## Survey of crystals of space group P-4m2: density, volume per atom and formation energy

Each of the 15 crystals of space group P-4m2 in the table has its density, volume per atom and formation energy from a calculation with MACE-MPA-0, run in MACE 0.3.16.

```
crystal     density (g/cm³)  volume per atom (Å³)  formation energy (eV/atom)
SiGe2Pb               6.026                 26.22                       0.198
RbMnCuN2              4.644                 16.59                       0.020
FeNi3PdPt3           14.118                 13.58                      -0.120
Nb2Co3Ru3            10.116                 13.66                      -0.131
Rb3K3Ag2O2            3.136                 32.90                      -0.602
Sc2Al3Pd3             6.127                 16.60                      -0.716
La2CuAgSb4            7.417                 26.20                      -0.731
ZrHf3S8               5.907                 20.69                      -1.301
Mg2ZnCdO4             4.535                 13.29                      -2.047
NbInO4                6.450                 11.66                      -2.199
NbGaO4                5.870                 10.68                      -2.296
NbAlO4                4.978                 10.22                      -2.712
Zr2NbGeO8             5.849                 11.26                      -2.741
Zr2HfGeO8             6.841                 11.36                      -2.984
Hf2TiNbO8             7.915                 10.94                      -3.223
```

The volume per atom ranges from 10.22 Å³ for NbAlO4 to 32.90 Å³ for Rb3K3Ag2O2. There is a tendency for the volume per atom to be larger in crystals whose formation energy is higher. Compare FeNi3PdPt3 with La2CuAgSb4: a higher formation energy for FeNi3PdPt3 (-0.120 eV/atom against -0.731 eV/atom) comes with a smaller volume per atom (13.58 Å³ against 26.20 Å³). Among the 6 crystals that contain niobium, the mean volume per atom is 11.40 Å³. The other crystals give a mean of 19.71 Å³.